### Maximum shift of a host atom, outward shift of the neighbours and defect formation energy in a set of point defects in crystals that contain oxygen

The table below gives the maximum shift of a host atom, outward shift of the neighbours and defect formation energy of 9 point defects in crystals that contain oxygen, calculated with PET-MAD-S 1.6 in UPET 0.3.1.

```
crystal    crystal structure                                             defect  max. shift of a host atom (Å)  mean outward shift of neighbours (Å)  defect formation energy (eV)
Ba2ScPbO6              Fm-3m                       Ba vacancy, cell of 29 atoms                          0.136                                  0.09                          10.5
CsOs2O6                Fd-3m                       Os vacancy, cell of 35 atoms                          0.228                                  0.10                           4.2
Ca3SnO                 Pm-3m                       Sn vacancy, cell of 34 atoms                          0.038                                  0.03                           4.0
SiGeO4                C222_1                Ge-on-Si antisite, cell of 24 atoms                          0.136                                  0.12                           3.8
Ba2TiNbO6             P4/mmm                       Ba vacancy, cell of 39 atoms                          0.217                                  0.04                           3.6
RuO2                P4_2/mnm                        O vacancy, cell of 23 atoms                          0.071                                 −0.07                           2.1
RbW2O6                 Fm-3m                       Rb vacancy, cell of 35 atoms                          0.037                                 −0.02                           2.0
Ta2O5                     Cm        O vacancy (site 11 of 11), cell of 41 atoms                          0.191                                 −0.01                           0.8
InCu7O4                 C2/m  In-on-Cu antisite (site 3 of 4), cell of 24 atoms                          0.481                                  0.46                           0.2
```

Crystals with a larger outward shift of the neighbours tend, on the whole, to have a larger maximum shift of a host atom as well. An exception is the Ge-on-Si antisite in SiGeO4 compared with the Ba vacancy in Ba2TiNbO6: although the outward shift of the neighbours of the Ge-on-Si antisite in SiGeO4 is larger (0.12 Å against 0.04 Å), its maximum shift of a host atom is smaller (0.136 Å against 0.217 Å). Of the crystals listed, the In-on-Cu antisite in InCu7O4 has the largest outward shift of the neighbours, at 0.46 Å, and the O vacancy in RuO2 the smallest outward shift of the neighbours, at −0.07 Å. All defects are taken as neutral, with energies referred to exchange of atoms with the pure elements.